We calculated the densities of 11 crystals of two elements with PET-OMat-S, using UPET, and collected the results in this table. The mean atomic mass isn't a calculated result. It follows directly from the formula.

```
crystal   structure  density (g/cm³)  mean atomic mass (u)
PdPt2          Immm           17.772                165.53
DyAl      CsCl type            6.782                 94.74
LiIn3    Cu3Au type            6.086                 87.85
Si5Sn3         C2/c            4.016                 62.07
Si2Sn          C2/m            3.889                 58.29
RuSi2        P6/mmm            6.427                 52.41
ZrS2       P4_2/nmc            4.099                 51.78
Li7Pb2         Cmmm            4.590                 51.44
Al5Co2         C2/m            4.348                 36.11
Li3Sb         Fm-3m            3.368                 35.65
Li2Mg          Cmcm            1.039                 12.73
```

In most cases, the crystals with a higher density also show a higher mean atomic mass. Li7Pb2 doesn't follow this tendency: its density is higher than that of Si5Sn3 (4.590 g/cm³ against 4.016 g/cm³), yet its mean atomic mass is lower (51.44 u against 62.07 u). Although its atoms are heavier, Si5Sn3 is less dense than Li7Pb2. This comes down to volume per atom, which is 25.7 Å³ for Si5Sn3 and 18.6 Å³ for Li7Pb2. Density is mean atomic mass over volume per atom, and here the difference in volume outweighs the difference in mass. The same happens with Al5Co2 and Si2Sn: Al5Co2 has the higher density, 4.348 g/cm³ versus 3.889 g/cm³, while its mean atomic mass is lower, 36.11 u versus 58.29 u. The volume per atom explains why Si2Sn is less dense than Al5Co2 despite its heavier atoms: 24.9 Å³ for Si2Sn against 13.8 Å³ for Al5Co2. With density equal to mean atomic mass over volume per atom, the extra room wins out over the higher mass. The density ranges from 1.039 g/cm³ for Li2Mg up to 17.772 g/cm³ for PdPt2.